# Comparison of crystals that contain vanadium by volume per atom, Debye temperature and Poisson's ratio

For 13 crystals that contain vanadium, the volume per atom, Debye temperature and Poisson's ratio given below were calculated with SevenNet-l3i5 in SevenNet.

```
crystal       structure  volume per atom (Å³)  elastic Debye temperature (K)  Poisson's ratio
NbVW2                Cm                  15.9                          268.5             0.40
V4Co4SiGe3        P-43m                  14.0                          292.9             0.42
NbV3             P4/mmm                  14.8                          333.5             0.39
V2FeRu           P4/mmm                  12.8                          360.8             0.41
TiV3CoPd3Si4         Pm                  13.9                          399.1             0.36
VWC                P3m1                  11.9                          409.4             0.35
Hf4VCN4             R3m                  11.3                          440.2             0.31
TaVN2             P-6m2                  10.0                          457.0             0.37
VSiGe              Fdd2                  13.8                          493.3             0.30
VMn3N             Pm-3m                  10.2                          574.5             0.22
Ti3VO8             C2/m                  10.6                          703.9             0.32
Ti3VN4            Pm-3m                   9.5                          719.8             0.32
NbV2B6             R-3m                   8.5                          837.4             0.28
```

Among these crystals, the Poisson's ratio is highest for V4Co4SiGe3 (0.42) and lowest for VMn3N (0.22). Crystals with a higher Poisson's ratio tend to have a lower Debye temperature. The trend does not hold for Ti3VN4 relative to VSiGe. The Poisson's ratio is higher for Ti3VN4 (0.32) than for VSiGe (0.30), while the Debye temperature is higher for Ti3VN4 (719.8 K) than for VSiGe (493.3 K). TaVN2 and VWC also break the trend: the Poisson's ratio of TaVN2 is higher, at 0.37 compared with 0.35, yet its Debye temperature is higher, at 457.0 K compared with 409.4 K. Crystals that contain nitrogen, 4 in number, average 0.30 in Poisson's ratio, while the remainder average 0.36.

Calculations of this kind do not show whether all of these crystals can be made, and some of them exist only on paper.